Crystals of two elements: cohesive energy and bulk modulus

This table contains cohesive energy and bulk modulus of 19 crystals of two elements. The values come from LDA calculations run in the unnamed code. Mean atomic masses are derived from the formulas, not from the calculations.

```
crystal     structure  cohesive energy (eV/atom)  mean atomic mass (u)  bulk modulus (GPa)
CdS             Fm-3m                       3.25                  72.2                  93
ZrAu2          I4/mmm                       6.03                 161.7                 179
AlPd        CsCl type                       5.46                  66.7                 183
SnGe3          I4/mmm                       4.16                  84.1                  71
WP2              C2/m                       6.84                  81.9                 211
BiTe             R-3m                       3.46                 168.3                  48
MgTe         P6_3/mmc                       3.39                  76.0                  53
Ge3Si          I4/mmm                       4.37                  61.5                  79
SrF2         fluorite                       5.96                  41.9                  85
HgF            I4/mmm                       2.64                 109.8                  47
MoP             P-6m2                       7.04                  63.5                 242
CoSi2        fluorite                       6.37                  38.4                 203
Ta2H             C222                       7.44                 121.0                 223
AlIr        CsCl type                       7.61                 109.6                 260
InAs            Fm-3m                       3.61                  94.9                  77
AuZn        CsCl type                       3.33                 131.2                 159
YGa2        AlB2 type                       4.68                  76.1                  84
LuSi             Cmcm                       6.00                 101.5                 110
Na2Te    antifluorite                       2.85                  57.9                  23
```

The highest cohesive energy in the table belongs to AlIr (7.61 eV/atom), the lowest to HgF (2.64 eV/atom). Crystals with a higher bulk modulus tend to have a higher cohesive energy as well.

CdS and SnGe3 do not follow this tendency. CdS has the higher bulk modulus (93 GPa against 71 GPa), but its cohesive energy is lower (3.25 eV/atom against 4.16 eV/atom). The mean cohesive energy is 3.23 eV/atom among the 3 crystals that contain tellurium and 5.30 eV/atom among the rest.